**Crystals of three elements: minimum direct gap, longitudinal speed of sound, Poisson's ratio and effective hole mass**

The table lists 9 crystals of three elements with their minimum direct gap, longitudinal speed of sound, Poisson's ratio and effective hole mass. All values were calculated with PBEsol in the unnamed code.

| crystal | structure | minimum direct gap (eV) | longitudinal speed of sound (km/s) | Poisson's ratio | hole mass (mₑ) |
|---|---|---|---|---|---|
| Si7PbC8 | Pm | 0.932 | 9.374 | 0.19 | 0.61 |
| Ba3Bi2O6 | I4/mmm | 0.944 | 4.066 | 0.31 | 0.19 |
| KInSe2 | R-3m | 1.326 | 3.736 | 0.28 | 0.53 |
| Mg2SnS3 | P-3m1 | 1.346 | 5.790 | 0.27 | 0.44 |
| CsSnF3 | cubic perovskite | 1.366 | 3.789 | 0.33 | 0.20 |
| ScAlO3 | cubic perovskite | 2.272 | 9.695 | 0.23 | 0.63 |
| AlGa2N3 | I-4m2 | 2.384 | 8.060 | 0.26 | 0.48 |
| MgTiO3 | C2/m | 2.882 | 8.040 | 0.31 | 2.15 |
| SrSeO3 | P2_1/m | 3.628 | 4.391 | 0.29 | 1.86 |

A higher longitudinal speed of sound tends to go with a lower Poisson's ratio. The rule does not hold for every pair. MgTiO3 and KInSe2 form an exception. The longitudinal speed of sound of MgTiO3 is 8.040 km/s, against 3.736 km/s for KInSe2. The Poisson's ratio of MgTiO3 is 0.31, which is higher than the 0.28 of KInSe2.